The table lists the bulk modulus and elastic constant C44 of 9 crystals of space group P4/mmm. All values were calculated with PBEsol in VASP 6.6.1.

| crystal | bulk modulus (GPa) | C44 (GPa) |
|---|---|---|
| Al5RhW2 | 173 | 96.2 |
| Al5Ni4Pt | 179 | 115.9 |
| AlCo2Ag | 173 | 122.4 |
| ZrSiCN | 219 | 101.8 |
| MgCdO2 | 151 | 72.6 |
| Ga2Cu | 83 | 36.4 |
| Ga3InN4 | 205 | 157.4 |
| BaSrPCl | 40 | 14.5 |
| Ca6SiSnO2 | 63 | 53.0 |

There is a positive tendency. Where the elastic constant C44 is higher, the bulk modulus is mostly higher too. Compare AlCo2Ag and ZrSiCN. The elastic constant C44 of AlCo2Ag is higher: 122.4 GPa against 101.8 GPa. But its bulk modulus is lower: 173 GPa against 219 GPa. The bulk modulus ranges from 40 GPa for BaSrPCl to 219 GPa for ZrSiCN.